VASP was used to calculate the defect formation energy and outward shift of the neighbours of 11 molybdenum vacancies with PBEsol, and the results were entered in the table.

| crystal | crystal structure | defect | defect formation energy (eV) | mean outward shift of neighbours (Å) |
|---|---|---|---|---|
| AlMo3 | Pm-3n | Mo vacancy, cell of 31 atoms | 3.6 | -0.01 |
| Hf2Mo2C3 | R3m | Mo vacancy (6-fold site), cell of 27 atoms | 5.3 | 0.05 |
| TiMo3CN3 | P3m1 | Mo vacancy (site 3 of 3), cell of 31 atoms | 2.7 | 0.02 |
| HfMoPb2S4 | P-6m2 | Mo vacancy, cell of 31 atoms | 3.8 | -0.04 |
| ReMoTe2S2 | Imm2 | Mo vacancy, cell of 23 atoms | 2.9 | -0.12 |
| PtMo3 | Pm-3n | Mo vacancy, cell of 31 atoms | 2.4 | -0.05 |
| OsMo3 | Pm-3n | Mo vacancy, cell of 31 atoms | 2.6 | -0.05 |
| Ba2ZnMoO6 | Fm-3m | Mo vacancy, cell of 39 atoms | 15.7 | 0.25 |
| AlPtMo6 | Pm-3 | Mo vacancy, cell of 31 atoms | 3.2 | -0.02 |
| GaMo2C | P6_3/mmc | Mo vacancy, cell of 31 atoms | 1.4 | -0.10 |
| W3Mo | P2/m | Mo vacancy, cell of 31 atoms | 3.3 | -0.02 |

The crystals with the larger outward shift of the neighbours generally also had the higher defect formation energy. The tendency did not hold for the Mo vacancy in TiMo3CN3 and the Mo vacancy in HfMoPb2S4. With a larger outward shift of the neighbours (0.02 Å against -0.04 Å), the Mo vacancy in TiMo3CN3 nevertheless had the lower defect formation energy of the two (2.7 eV against 3.8 eV). The largest outward shift of the neighbours was calculated for the Mo vacancy in Ba2ZnMoO6, at 0.25 Å, and the smallest outward shift of the neighbours for the Mo vacancy in ReMoTe2S2, at -0.12 Å.